Listed here are 7 point defects in crystals that contain hafnium together with their density of states near the Fermi level, change in volume per atom and distance to the site's neighbours, which were computed with r2SCAN using the unnamed plane-wave code.

```
crystal  crystal structure                      defect  DOS within 0.4 eV of the Fermi level (states/eV per atom)  change in volume (%)  mean distance to neighbours (Å)
ZrHfV4               F-43m  Ti-doped, cell of 24 atoms                                                      1.925                 −0.92                             3.01
HfFe2          cubic Laves                    6.25% Ta                                                      0.478                 −0.38                             2.93
HfCu2P2              P-3m1  Sc-doped, cell of 30 atoms                                                      0.126                  0.17                             2.67
Hf2TiN3             P2_1/m   C-doped, cell of 24 atoms                                                      0.344                  0.62                             2.23
Hf3TiN4               C2/m   B-doped, cell of 48 atoms                                                      0.336                  0.78                             2.21
ZrHfN2               P-6m2                       25% C                                                      0.244                  2.11                             2.28
HfN              NiAs type  Se-doped, cell of 48 atoms                                                      0.247                  2.91                             2.49
```

- In general, a larger change in volume per atom goes along with a smaller distance to the site's neighbours in this set.
- Se-doped HfN and C-doped Hf2TiN3 go against this: Se-doped HfN has the larger change in volume per atom of the two (2.91 % against 0.62 %), yet its distance to the site's neighbours is larger (2.49 Å against 2.23 Å).
- The change in volume per atom ranges from −0.92 % for Ti-doped ZrHfV4 up to 2.91 % for Se-doped HfN.